# Fermi velocity, mean nearest-neighbour distance and density of states near the Fermi level of crystals of two elements

The values in this table are Fermi velocity, mean nearest-neighbour distance and density of states near the Fermi level for 18 crystals of two elements, calculated in VASP 6.6.1 at the LDA level. Keep in mind that the average atomic mass is simply worked out from the formula and involves no calculation of the crystal.

\begin{tabular}{lrrrr}
\hline
crystal & mean atomic mass (u) & mean Fermi velocity (×10⁵ m/s) & mean nearest-neighbour distance (Å) & DOS within 0.2 eV of the Fermi level (states/eV per atom) \\
\hline
SmTe (rock salt) & 138.98 & 0.451 & 3.1346 & 5.014 \\
CeTe (CsCl type) & 133.86 & 1.013 & 3.2528 & 4.115 \\
TiO (NiAs type) & 31.93 & 2.101 & 2.1052 & 0.200 \\
Mn3Pd (Pmm2) & 67.81 & 2.313 & 2.4164 & 1.257 \\
ZrH2 (fluorite) & 31.08 & 2.629 & 2.0526 & 0.454 \\
VPt3 (I4/mmm) & 159.05 & 2.857 & 2.7071 & 1.005 \\
MnNi (R-3m) & 56.82 & 2.903 & 2.3997 & 1.610 \\
Co3Pd (Pmm2) & 70.80 & 3.133 & 2.4457 & 0.805 \\
TiNb3 (P4/mmm) & 81.65 & 3.958 & 2.7892 & 1.668 \\
TiAs (rock salt) & 61.39 & 4.499 & 2.5426 & 0.738 \\
Ni3Sn (Fm-3m) & 73.70 & 5.083 & 2.5087 & 0.638 \\
ZrS (P4/nmm) & 61.64 & 5.226 & 2.5797 & 0.651 \\
CoP (NiAs type) & 44.95 & 5.285 & 2.2538 & 0.514 \\
Si3C (P3m1) & 24.07 & 5.607 & 2.0105 & 0.249 \\
BaSi2 (P-3m1) & 64.50 & 5.875 & 2.6852 & 0.370 \\
HfRu (CsCl type) & 139.78 & 6.948 & 2.7544 & 0.235 \\
Ga2Au (antifluorite) & 112.14 & 11.248 & 2.6103 & 0.298 \\
MgAl2 (P-3m1) & 26.09 & 11.676 & 2.8535 & 0.357 \\
\hline
\end{tabular}

If you compare mean nearest-neighbour distances and mean atomic masses, the crystals with the larger mean nearest-neighbour distances mostly also have the higher mean atomic masses. The trend does not hold everywhere. MgAl2 has a larger mean nearest-neighbour distance than Co3Pd (2.8535 Å vs. 2.4457 Å), and still its mean atomic mass (26.09 u) is lower than that of Co3Pd (70.80 u). TiNb3 and HfRu have nearly the same mean nearest-neighbour distance (2.7892 Å and 2.7544 Å), but their mean atomic masses differ clearly, at 81.65 u and 139.78 u. The mean nearest-neighbour distance is largest for CeTe, with 3.2528 Å, and smallest for Si3C, with 2.0105 Å.